The distance to the site's neighbours and maximum gap near the Fermi level of point defects in crystals that contain antimony

Using VASP and the r2SCAN+D3(BJ) method, we computed the distance to the site's neighbours and maximum gap near the Fermi level for 6 point defects in crystals that contain antimony, and the table gathers them in one place.

| crystal | crystal structure | defect | mean distance to neighbours (Å) | max. gap near the Fermi level (eV) |
|---|---|---|---|---|
| BiSbTe3 | P3m1 | 3.7% As | 3.0576 | 0.35 |
| BiSbTeSe2 | R3m | 14.3% Ti | 2.7577 | 0.68 |
| Sb4Se3S3 | Pm | 16.7% As | 2.6949 | 0.72 |
| Sb2S3 | Pnma | Si-doped, cell of 40 atoms | 2.6531 | 0.81 |
| InSbSe3 | – | 16.7% P, sheet | 2.6175 | 0.81 |
| B3SbAs2 | P3m1 | Te-doped, cell of 24 atoms | 2.2614 | 0.83 |

No crystal here exceeds Te-doped B3SbAs2 in maximum gap near the Fermi level, which reaches 0.83 eV, and none falls below BiSbTe3 with 3.7% As, at 0.35 eV. On the whole, the distance to the site's neighbours and the maximum gap near the Fermi level move in opposite directions: where the distance to the site's neighbours is larger, the maximum gap near the Fermi level is usually smaller.